Table: gap between filled and empty levels and defect formation energy for point defects in crystals that contain selenium

This table holds the gap between filled and empty levels and defect formation energy for 13 point defects in crystals that contain selenium. None of it is measured: the numbers were computed with PBE+D3(BJ), using GPAW.

```
crystal      crystal structure                                             defect  gap between filled and empty levels (eV)  defect formation energy (eV)
Al8Se7S                     Cm         Se vacancy (site 3 of 7), cell of 31 atoms                                     0.688                           3.3
Ga4TeSe3                  P3m1  Ga-on-Se antisite (site 2 of 3), cell of 32 atoms                                     0.000                           2.7
HfSnSe2S2                 P2/m                 S-on-Sn antisite, cell of 24 atoms                                     0.296                           2.3
Sb2SeSI2                Pmn2_1          I vacancy (site 1 of 2), cell of 23 atoms                                     0.000                           2.3
BiSb3Te5Se                 R3m         Te vacancy (site 1 of 5), cell of 29 atoms                                     0.199                           1.6
Sn2SeS3                   C2/m                   S interstitial, cell of 25 atoms                                     0.336                           1.3
Sb2Se3                    R-3m                   H interstitial, cell of 36 atoms                                     0.000                           1.1
ZrSe2                CdI2 type                       Se vacancy, cell of 23 atoms                                     0.000                           0.9
HfSeS                     P3m1                 Se-on-S antisite, cell of 27 atoms                                     0.494                           0.6
WMoSe3S                   P3m1                 Se-on-S antisite, cell of 24 atoms                                     0.730                           0.6
Zr2Sn2Se5S3                 Cm   S-on-Se antisite (site 1 of 5), cell of 24 atoms                                     0.399                          -0.3
MoSe2                 P6_3/mmc                  Li interstitial, cell of 25 atoms                                     0.000                          -0.4
TiSnSeS3                  P3m1                Ti-on-Sn antisite, cell of 24 atoms                                     0.000                          -2.1
```

Do not look for a trend between the gap between filled and empty levels and the defect formation energy here, because the table does not show one. Split the table in two: the 8 crystals that contain sulfur average 0.368 eV in gap between filled and empty levels, and the rest average 0.040 eV. The defects are neutral, and their energies are for atoms exchanged with the pure elements.